**Calculated density of states near the Fermi level and density of crystals that contain copper**

The table lists the density of states near the Fermi level and density of 10 crystals that contain copper, calculated with optB88-vdW in SIESTA 5.4.2.

```
crystal	DOS within 0.2 eV of the Fermi level (states/eV per atom)	density (g/cm³)
Cu3SbS4 (I-42m)	0.36	4.5
MgCu (CsCl type)	0.30	4.7
Cs2InCuBr6 (P4/mmm)	0.16	4.8
CuGe (P6/mmm)	0.42	6.7
V6NiCu (Pm-3)	1.45	6.9
CdCu2SnO4 (I4mm)	0.39	6.9
AlCu2Ag (R-3m)	0.27	7.7
AlCu6Ge (Pmm2)	0.29	7.9
Al2CuRu3 (P-3m1)	1.14	8.6
Cu2Pt (CdI2 type)	0.35	13.3
```

Highest value of density: Cu2Pt, 13.3 g/cm³. Lowest value: Cu3SbS4, 4.5 g/cm³. Between the density and the density of states near the Fermi level there is no clear relation in this data.